Log entry: net spin moment per atom and Fermi velocity of crystals that contain cobalt

For 8 crystals that contain cobalt I ran PW91 calculations in FLEUR MaX-R8.1 to get the net spin moment per atom and Fermi velocity. The values are in the table. All geometries come from an earlier relaxation with LDA. Mean atomic masses follow from the formulas alone.

| crystal | net moment per atom (μB) | mean atomic mass (u) | mean Fermi velocity (×10⁵ m/s) |
|---|---|---|---|
| CoRh (CsCl type) | 1.422 | 81 | 3.05 |
| MnCoNiPt (Pmmm) | 1.060 | 92 | 3.00 |
| CoNiSi (half-Heusler) | 0.357 | 49 | 2.01 |
| CoRh (R-3m) | 0.949 | 81 | 3.71 |
| CoRh (Cmmm) | 1.164 | 81 | 3.44 |
| FeCoNiPt (Pmmm) | 1.361 | 92 | 4.00 |
| ZnCoO2 (P3m1) | 0.717 | 39 | 1.40 |
| CoNiCuPt (Pmmm) | 0.672 | 94 | 2.67 |

The net spin moment per atom of CoRh (CsCl type), 1.422 μB, is the largest net spin moment per atom here, while that of CoNiSi, 0.357 μB, is the smallest net spin moment per atom. Crystals with a higher Fermi velocity mostly have a larger net spin moment per atom as well, though not in every case.

Compare CoRh (R-3m) and CoRh (CsCl type). The Fermi velocity of CoRh (R-3m) is higher (3.71 ×10⁵ m/s against 3.05 ×10⁵ m/s), and still its net spin moment per atom is smaller (0.949 μB against 1.422 μB). Taking only the 3 crystals that contain rhodium, I get a mean net spin moment per atom of 1.178 μB. The others give 0.833 μB.